I calculated the band gap and Poisson's ratio of 6 crystals that contain scandium with LDA. The program used was SIESTA. The results are collected in the table. The mean atomic mass depends only on the chemical formula. It is therefore not a calculated property.

```
crystal        structure  band gap (eV)  Poisson's ratio  mean atomic mass (u)
ScIr3         Cu3Au type            0.0           0.3031                   155
ScNiBi      half-Heusler            0.2           0.2679                   104
ScNiP       half-Heusler            0.6           0.2703                    45
ScInO3               R3c            2.8           0.3274                    42
LiSc2Co          Heusler            0.0           0.3543                    39
ScNbSiGeO8         I-4m2            3.1           0.3158                    31
```

- In most cases, a higher Poisson's ratio goes with a lower mean atomic mass.
- One exception can be seen when ScIr3 is compared with ScNiBi. ScIr3 has the higher Poisson's ratio, 0.3031 against 0.2679. But its mean atomic mass is higher, 155 u against 104 u.
- The highest Poisson's ratio in the table belongs to LiSc2Co (0.3543). The lowest Poisson's ratio belongs to ScNiBi (0.2679).
- In Poisson's ratio, ScNiBi and ScNiP are very close, at 0.2679 and 0.2703. In mean atomic mass, they are far apart, at 104 u and 45 u.